### Calculated maximum zone-centre phonon frequency without LO shift and Poisson's ratio of crystals of three elements

Below are 10 crystals of three elements with their maximum zone-centre phonon frequency without LO shift and Poisson's ratio. All values were calculated with PET-OMat-S+D3(BJ) using UPET.

```
crystal   structure  max. phonon at Γ, no LO shift (cm⁻¹)  Poisson's ratio
ZnHg4Te5       Imm2                                173.93           0.3430
Ga6Se5S          Cm                                316.00           0.2504
MgZnCl4        P2/m                                331.36           0.2737
Al6GaAs7      I-4m2                                397.20           0.2675
HfVCl8           P2                                420.86           0.3044
Al4AsP3        Amm2                                434.42           0.2741
Al2SeS        P-6m2                                470.62           0.2542
Sc2AlN3          R3                                709.63           0.3200
Hf5GeN8          Pm                                873.40           0.3507
TiWO5            C2                                911.63           0.2532
```

The highest Poisson's ratio in the table belongs to Hf5GeN8 (0.3507), the lowest to Ga6Se5S (0.2504). Here maximum zone-centre phonon frequency without LO shift and Poisson's ratio vary without a clear connection.